# Computed change in volume per atom and distance to the site's neighbours of point defects in crystals that contain phosphorus

For 15 point defects in crystals that contain phosphorus, change in volume per atom and distance to the site's neighbours were calculated with r2SCAN in GPAW. The table sums up what came out.

```
crystal     crystal structure                      defect  change in volume (%)  mean distance to neighbours (Å)
Ga5AsP4                  Imm2                      20% Si                 −2.16                            2.279
TiCrP                   P-62m                    16.7% As                  1.92                            2.373
Al6As5P                    Pm  Zn-doped, cell of 24 atoms                 −0.15                            2.428
Al2GaP3                  P3m1                    16.7% Si                  1.67                            2.480
Nb4As3P                    C2   W-doped, cell of 32 atoms                 −0.64                            2.578
Al2BP3                   P3m1  Pb-doped, cell of 24 atoms                  2.90                            2.598
In5AsP4                   R3m   S-doped, cell of 30 atoms                  1.10                            2.654
In6As3P2N                P3m1                    16.7% Ge                 −0.05                            2.656
Ga2In3As4P                R3m  Pb-doped, cell of 30 atoms                  1.88                            2.704
Ga3SbP2                  P3m1                      25% Te                  1.07                            2.713
In5As4P                   R3m  Sb-doped, cell of 30 atoms                  1.45                            2.771
In3AsP2                 P-3m1                    8.33% Cd                 −0.24                            2.790
AlIn2SbP2               I-4m2  Pb-doped, cell of 30 atoms                  1.48                            2.810
Ca2Sc2P2C               P-6m2                      25% Ge                  1.62                            3.002
K4HgP2                   R-3m  Sr-doped, cell of 28 atoms                 −1.35                            3.615
```

Knowing the change in volume per atom of a crystal here tells you little about its distance to the site's neighbours. For distance to the site's neighbours, the range runs from 2.279 Å for Ga5AsP4 with 20% Si up to 3.615 Å for Sr-doped K4HgP2.